The table lists the formation energy, maximum zone-centre phonon frequency without LO shift, density and longitudinal speed of sound of 15 crystals that contain tin. All values were calculated with SevenNet-0 in SevenNet 0.13.0.

```
crystal,structure,formation energy (eV/atom),"max. phonon at Γ, no LO shift (cm⁻¹)",density (g/cm³),longitudinal speed of sound (km/s)
ErHgSn,half-Heusler,-0.431,118.51,9.92,2.62
Cu2SnPbTe4,I-4,-0.205,170.82,5.97,2.74
Ni2CuAg3Sn2,P-4m2,0.013,173.43,9.51,3.59
Cu2AgSn,Amm2,0.038,191.69,9.08,3.65
Mg6InSn,P4/mmm,-0.094,205.21,3.46,3.71
NiSnSb2,R3m,0.072,225.83,6.08,3.09
Na2Sn2O3,R-3m,-1.382,653.43,4.23,3.38
TaSn2BiO6,R-3,-1.741,654.14,7.85,3.70
Ba3ZrSn2O9,P4/mmm,-2.583,672.04,6.56,6.23
BaCaSn2O6,P4/mmm,-2.169,733.88,6.04,6.23
Al2Ga2SnO8,C2/m,-2.281,740.19,4.96,6.91
KTiSn2O6,Amm2,-1.910,761.53,3.52,4.46
SiGe2SnO8,Cmmm,-1.850,808.62,5.82,7.81
HfSi2SnO8,I-4m2,-2.665,966.84,6.02,7.34
CdSi2SnO7,C2,-2.208,1028.19,4.86,6.70
```

The longitudinal speed of sound and the maximum zone-centre phonon frequency without LO shift tend to rise together. A higher longitudinal speed of sound usually goes with a higher maximum zone-centre phonon frequency without LO shift. Ni2CuAg3Sn2 and NiSnSb2 break the pattern. The longitudinal speed of sound is 3.59 km/s for Ni2CuAg3Sn2 and 3.09 km/s for NiSnSb2. The maximum zone-centre phonon frequency without LO shift is 173.43 cm⁻¹ for Ni2CuAg3Sn2 and 225.83 cm⁻¹ for NiSnSb2, so that of Ni2CuAg3Sn2 is lower.

Cu2AgSn and Na2Sn2O3 also break the trend. Cu2AgSn has the higher longitudinal speed of sound, 3.65 km/s compared with 3.38 km/s. But its maximum zone-centre phonon frequency without LO shift, 191.69 cm⁻¹, is lower than the 653.43 cm⁻¹ of Na2Sn2O3. The 3 crystals that contain silicon have a mean longitudinal speed of sound of 7.28 km/s. The others have a mean of 4.19 km/s.